Here we look at 11 crystals that contain oxygen. Their band gaps were calculated with WC, using GPAW, and are given in the table. For the crystal structures we relied on a previous relaxation done with r2SCAN. Only the mean atomic mass is not a calculated result here. It follows from the formula alone. Compared with measured band gaps, those from WC are usually on the small side. Keep in mind that these calculations cannot show whether every one of these crystals can be made. Some are only known on paper.

```
crystal	structure	band gap (eV)	mean atomic mass (u)
Y6O	P-31m	0.000	78.49
GaAuO2	P6_3/mmc	0.000	74.67
ScTiO3	cubic perovskite	0.000	28.16
RuO2	rutile	0.000	44.36
Ge3PbO8	C2/m	0.390	46.09
TiGeO4	Cmmm	1.190	30.75
TaVO5	P2_1/m	1.415	44.56
HfTiO4	R-3m	1.493	48.39
Ba4NbInO8	C2/m	2.530	63.22
Si2GeSnO8	Immm	2.544	31.29
ZrHf2TiO8	Cmmm	2.565	52.01
```

In this table we could not see any clear relation between the mean atomic mass and the band gap. Although TiGeO4 and Si2GeSnO8 are very close in mean atomic mass, at 30.75 u and 31.29 u, their band gaps of 1.190 eV and 2.544 eV are far apart.